## Crystals of space group Immm: density of states near the Fermi level and formation energy

Listed here are 9 crystals of space group Immm together with their density of states near the Fermi level and formation energy, each calculated with PBEsol in VASP 6.6.1.

| crystal | DOS within 0.2 eV of the Fermi level (states/eV per atom) | formation energy (eV/atom) |
|---|---|---|
| W2Mo | 0.8 | 0.381 |
| NbPSe | 0.5 | -0.817 |
| ZrHf2Nb2N5 | 0.4 | -1.677 |
| Hf2TiNb2N5 | 0.4 | -1.668 |
| Al3Pb2 | 0.4 | 0.132 |
| In3Ag | 0.4 | 0.037 |
| ZnCd2TeSe2 | 0.2 | -0.346 |
| Cd2SnTeSe2 | 0.2 | -0.385 |
| CoNi2Si6 | 0.1 | -0.532 |

The formation energy and the density of states near the Fermi level do not appear to be related in any clear way here. The highest formation energy in the table belongs to W2Mo, at 0.381 eV/atom. The lowest belongs to ZrHf2Nb2N5, at -1.677 eV/atom. The 3 crystals that contain niobium have a mean formation energy of -1.387 eV/atom, the remaining ones a mean of -0.119 eV/atom.

It should be recorded that these results do not show which of the crystals can actually be prepared. Some are known only from calculation.